The table below lists the band gap, lattice parameter a and formation energy of 6 crystals with the spinel structure, calculated with PBE in the unnamed code. The mean atomic mass needs no calculation of this kind, since it follows from the formula of each crystal.

```
crystal  band gap (eV)  mean atomic mass (u)  a (Å)  formation energy (eV/atom)
LiTi2S4           0.00                 32.99  10.16                      −1.379
AlNi2O4           0.00                 29.77   8.17                      −1.469
Zn2SnO4           0.43                 44.78   8.76                      −1.387
Cr2GeO4           0.51                 34.37   8.68                      −1.599
MgCo2O4           0.90                 29.45   8.17                      −1.537
MgIn2S4           1.75                 54.60  10.89                      −0.825
```

Of all the crystals here, MgIn2S4 has the highest formation energy (−0.825 eV/atom), while Cr2GeO4 has the lowest (−1.599 eV/atom). As a rule, a higher formation energy goes with a larger lattice parameter a in this table, with some exceptions. Compare AlNi2O4 and Cr2GeO4: the formation energy is higher for AlNi2O4 (−1.469 eV/atom, against −1.599 eV/atom), but the lattice parameter a is smaller (8.17 Å, against 8.68 Å). Keep in mind that PBE usually gives band gaps that are smaller than those found in measurements.